# Calculated electron affinity and surface energy of films that contain strontium

The table lists the electron affinity and surface energy of 8 films that contain strontium, as calculated with PBE in CP2K.

```
crystal,crystal structure,film,electron affinity (eV),surface energy (J/m²)
Sr2HfO4(010),Pbam,10.3 Å,1.4,1.120
SrSiN2(010),P2_1/c,3.6 Å,1.5,1.273
SrTe2(001),Pa-3,4.0 Å,2.5,0.331
SrAgSeF(100),P4/nmm,10.5 Å,3.2,0.624
SrLiSbS3(001),P2_1/c,12.1 Å,3.3,0.331
Sr2ZnWO6(010),P2_1/c,8.4 Å,3.5,1.005
SrSb2O6(11-20),P-31m,5.4 Å,4.4,0.942
SrSnO3(001),Pnma,8.7 Å,5.0,1.077
```

Among the listed crystals, the electron affinity is largest for SrSnO3(001), at 5.0 eV, and smallest for Sr2HfO4(010), at 1.4 eV. The surface energy cannot be told from the electron affinity here, since no clear relation between the two is found.